**Computed effective hole mass and minimum direct gap for crystals that contain sulfur**

Below, 15 crystals that contain sulfur are listed together with their effective hole mass and minimum direct gap. All values were computed in CP2K with PBE. All values refer to crystal structures that had been relaxed with PBE+D3(BJ) in an earlier step.

```
crystal     structure  hole mass (mₑ)  minimum direct gap (eV)
Zr2SeS3          P3m1           0.299                    0.974
Zr4SeS7            Pm           0.334                    0.691
Hf4SeS7            Pm           0.338                    0.837
PtSn2SeS5          Cm           0.431                    1.145
HfSeS              Cm           0.571                    0.832
ZrHf2SeS5          Cm           0.638                    0.934
ZrHf2S6         P-3m1           0.658                    1.484
ZrHf2S6           R-3           0.664                    1.492
WMoS4           P-6m2           0.668                    1.557
WMo3S8           Imm2           0.686                    1.531
WSeS           P6_3mc           0.691                    1.731
WMo3S8          P-6m2           0.692                    1.599
WSeS               Cm           0.721                    1.379
W4Se7S           P3m1           0.933                    1.099
Ta2BiPS4O4         Cm           1.318                    2.305
```

- Effective hole mass and minimum direct gap are positively correlated in this set: crystals whose effective hole mass is larger mostly have a larger minimum direct gap.
- W4Se7S and WMoS4 run counter to this tendency. With 0.933 mₑ, W4Se7S has a larger effective hole mass than WMoS4 with 0.668 mₑ, but a smaller minimum direct gap: 1.099 eV compared with 1.557 eV.
- Averaged over the 9 crystals that contain selenium, the effective hole mass is 0.551 mₑ. For the remaining crystals the mean is 0.781 mₑ.
- The largest effective hole mass in the table belongs to Ta2BiPS4O4 (1.318 mₑ), the smallest effective hole mass to Zr2SeS3 (0.299 mₑ).